Calculated net spin moment per atom and volume per atom for crystals that contain strontium

The rows hold 16 crystals that contain strontium. Their net spin moment per atom and volume per atom are calculated values, obtained with PBEsol in the unnamed code. Mean atomic mass comes from the formula alone, not from the calculations.

| crystal | net moment per atom (μB) | mean atomic mass (u) | volume per atom (Å³) |
|---|---|---|---|
| Sr2Mn2ZnSb3 (I4mm) | 0.774 | 89.47 | 25.46 |
| Sr2Mn2ZnSn3 (I4mm) | 0.748 | 88.33 | 25.73 |
| Sr2FeClO3 (P4/nmm) | 0.619 | 44.93 | 15.29 |
| Sr3Fe2CuO6 (P4/mmm) | 0.496 | 44.51 | 12.83 |
| Sr4MnPdO6 (C2/m) | 0.314 | 50.65 | 14.50 |
| SrCaRu2O6 (P4/nbm) | 0.314 | 42.58 | 11.56 |
| Sr2LaRuO6 (R-3) | 0.300 | 51.12 | 14.51 |
| Sr2MnGeO6 (P-3m1) | 0.300 | 39.88 | 12.36 |
| SrRu2PbO6 (I-42m) | 0.292 | 59.30 | 11.98 |
| Ba2SrRuSe6 (R-3) | 0.213 | 93.72 | 27.80 |
| Sr2CrMoO6 (Fm-3m) | 0.200 | 41.92 | 11.65 |
| Sr2VO4 (I4/mmm) | 0.117 | 41.45 | 12.81 |
| Sr2VGeO6 (P-3m1) | 0.100 | 39.48 | 12.54 |
| Sr3ZrRhO7 (I4mm) | 0.092 | 47.42 | 13.80 |
| SrCaRh3O8 (R3m) | 0.045 | 43.42 | 13.02 |
| SrEu (Cmmm) | 0.000 | 119.79 | 44.95 |

Sort the rows by volume per atom, and the mean atomic mass mostly rises along with it. One exception is SrCaRh3O8. Its volume per atom is larger than that of SrRu2PbO6, 13.02 Å³ against 11.98 Å³. Yet its mean atomic mass is lower, 43.42 u against 59.30 u.